## Results for crystals that contain molybdenum: Fermi velocity and density of states near the Fermi level

The table below covers 9 crystals that contain molybdenum. Its columns give the Fermi velocity and density of states near the Fermi level. None of these values was measured. They come from PBE calculations in FLEUR MaX-R8.1. The geometry of each crystal was relaxed earlier, using PBEsol. No calculation is behind the mean atomic mass. You can read it off the formula.

<table>
<tr><th>crystal</th><th>mean Fermi velocity (×10⁵ m/s)</th><th>mean atomic mass (u)</th><th>DOS within 0.2 eV of the Fermi level (states/eV per atom)</th></tr>
<tr><td>WMo (Cmme)</td><td>7.399</td><td>139.9</td><td>0.5</td></tr>
<tr><td>WMoN2 (P-3m1)</td><td>7.384</td><td>77.0</td><td>0.4</td></tr>
<tr><td>TiMoN2 (P4/mmm)</td><td>5.451</td><td>43.0</td><td>0.6</td></tr>
<tr><td>HfMoC2 (R-3m)</td><td>5.175</td><td>74.6</td><td>0.3</td></tr>
<tr><td>ZrMoN2 (R-3m)</td><td>4.810</td><td>53.8</td><td>0.5</td></tr>
<tr><td>MoN (wurtzite)</td><td>3.408</td><td>55.0</td><td>0.6</td></tr>
<tr><td>VMoSiC (P3m1)</td><td>2.479</td><td>46.7</td><td>0.8</td></tr>
<tr><td>RuMoSiC (P3m1)</td><td>2.253</td><td>59.3</td><td>1.0</td></tr>
<tr><td>HfMoC (P3m1)</td><td>2.180</td><td>95.5</td><td>0.7</td></tr>
</table>

Of all crystals here, WMo has the highest Fermi velocity: 7.399 ×10⁵ m/s. HfMoC has the lowest Fermi velocity: 2.180 ×10⁵ m/s. Crystals with a higher density of states near the Fermi level tend to have a lower Fermi velocity. Take WMo and HfMoC2. The density of states near the Fermi level of WMo is higher, 0.5 states/eV per atom against 0.3 states/eV per atom. But its Fermi velocity is higher, 7.399 ×10⁵ m/s against 5.175 ×10⁵ m/s.